The table lists distance to the site's neighbours and change in volume per atom for 13 point defects in crystals that contain silicon, all calculated with GFN1-xTB in tblite.

| crystal | crystal structure | defect | mean distance to neighbours (Å) | change in volume (%) |
|---|---|---|---|---|
| Si6Ge5C | P3m1 | Sb-doped, cell of 36 atoms | 2.6062 | 0.66 |
| SiGe2Sn | R3m | 14.3% Bi | 2.6799 | 1.35 |
| Si | R-3m | 12.5% P, −2% biaxial strain in the (111) plane | 2.3793 | −0.81 |
| Si5Ge6Sn | P3m1 | 16.7% C | 2.2175 | −9.52 |
| Si7Ge3Sn2 | P3m1 | 4.76% P | 2.4710 | −0.63 |
| SiGe | zinc blende | N-doped, cell of 32 atoms | 2.0165 | −4.65 |
| Si5Ge2Sn3 | R3m | 20% P | 2.4107 | −1.80 |
| SiC | R-3m | P-doped, cell of 28 atoms | 1.9044 | −1.21 |
| Si7Ge8Sn | Cm | Al-doped, cell of 32 atoms | 2.4901 | 0.40 |
| SiGe5 | Imm2 | 11.1% B | 2.2467 | −1.60 |
| Si3Ge3Sn2 | P3m1 | 16.7% Al, −1.5% biaxial strain in the (0001) plane | 2.5102 | 0.52 |
| Si3Sn | R3 | Ga-doped, cell of 24 atoms | 2.5848 | −0.20 |
| Si5Ge4Sn3 | P3m1 | 11.1% Ga | 2.5031 | −0.76 |

The largest change in volume per atom in the table is that of SiGe2Sn with 14.3% Bi (1.35 %), the smallest that of Si5Ge6Sn with 16.7% C (−9.52 %). Where the change in volume per atom is larger, the distance to the site's neighbours tends to be larger as well. P-doped SiC goes against this: its change in volume per atom is larger than that of Si5Ge6Sn with 16.7% C (−1.21 % against −9.52 %), yet its distance to the site's neighbours of 1.9044 Å is smaller than the 2.2175 Å of Si5Ge6Sn with 16.7% C.